This table gives calculated values of the volume per atom and formation energy for 9 crystals of space group C2/m, obtained with PBE in GPAW. No calculation is involved in the mean atomic mass, which follows from the composition given by the formula.

| crystal | volume per atom (Å³) | formation energy (eV/atom) | mean atomic mass (u) |
|---|---|---|---|
| Ti4Ta3VC8 | 10.479 | -0.78 | 55 |
| Zn4Cu | 14.020 | -0.04 | 65 |
| NbW2Si6 | 14.039 | -0.38 | 70 |
| MgZn2Cd2Se5 | 21.375 | -0.58 | 77 |
| Cu5AuSn6 | 20.061 | -0.06 | 102 |
| NiPdTe4 | 24.143 | -0.28 | 113 |
| GeSnSb4Te8 | 31.098 | -0.02 | 121 |
| NiCuAg2Au4Sn4 | 19.787 | -0.09 | 133 |
| CuAu2Sn3 | 22.303 | -0.14 | 136 |

Sorted by volume per atom, the crystals fall roughly into the same order by mean atomic mass. A larger volume per atom usually comes with a higher mean atomic mass. The tendency does not hold for MgZn2Cd2Se5 and NiCuAg2Au4Sn4. The volume per atom of MgZn2Cd2Se5, 21.375 Å³, is larger than that of NiCuAg2Au4Sn4, 19.787 Å³, but its mean atomic mass, 77 u, is lower than the 133 u of NiCuAg2Au4Sn4. Of the crystals in the table, 4 contain tin. Their mean volume per atom is 23.312 Å³, against 16.811 Å³ for the remaining crystals. GeSnSb4Te8 has the largest volume per atom in the table (31.098 Å³). The smallest volume per atom is found for Ti4Ta3VC8 (10.479 Å³).

Since PBE usually overestimates volumes slightly, the densities obtained with it are slightly too low.